Using VASP with PBE+U, lattice parameter c, maximum atomic spin moment, band gap on the k-point mesh and volume per atom were computed for 14 crystals of space group P4_322 that contain oxygen, and these values make up the table below. Gaps under 0.1 eV are given as zero.

| crystal | c (Å) | max. spin moment of an atom (μB) | gap on the k-point mesh (eV) | volume per atom (Å³) |
|---|---|---|---|---|
| LiNbFeO4 | 8.338 | 3.72 | 2.3 | 11.82 |
| MnHgSbO4 | 9.427 | 4.58 | 0.0 | 14.51 |
| TaMnAgO4 | 9.155 | 4.62 | 1.6 | 13.76 |
| NaCrSbO4 | 8.116 | 3.72 | 0.8 | 12.78 |
| ZnCoSbO4 | 8.869 | 2.66 | 0.0 | 12.58 |
| LiCrSbO4 | 7.860 | 3.71 | 0.8 | 11.83 |
| NbNiAgO4 | 8.976 | 1.80 | 1.7 | 12.90 |
| FeAgSbO4 | 8.566 | 3.74 | 0.1 | 13.32 |
| NaVSbO4 | 9.023 | 1.89 | 0.2 | 13.29 |
| NaMnSbO4 | 8.740 | 4.60 | 1.4 | 13.15 |
| NaTaNiO4 | 8.810 | 1.80 | 4.1 | 12.24 |
| VCuBiO4 | 9.657 | 1.03 | 0.0 | 15.30 |
| TaFeAgO4 | 8.499 | 3.74 | 1.9 | 13.16 |
| NbFeCuO4 | 9.213 | 3.72 | 0.8 | 13.19 |

The volume per atom ranges from 11.82 Å³ for LiNbFeO4 up to 15.30 Å³ for VCuBiO4. Volume per atom and lattice parameter c tend to move together here, a larger volume per atom mostly coming with a larger lattice parameter c.

Against the tendency, FeAgSbO4 combines a larger volume per atom than NbNiAgO4 (13.32 Å³ against 12.90 Å³) with a lattice parameter c that is smaller (8.566 Å against 8.976 Å). Splitting the table helps. For the 3 crystals that contain manganese, the mean volume per atom is 13.81 Å³, and for the remaining ones it is 12.95 Å³.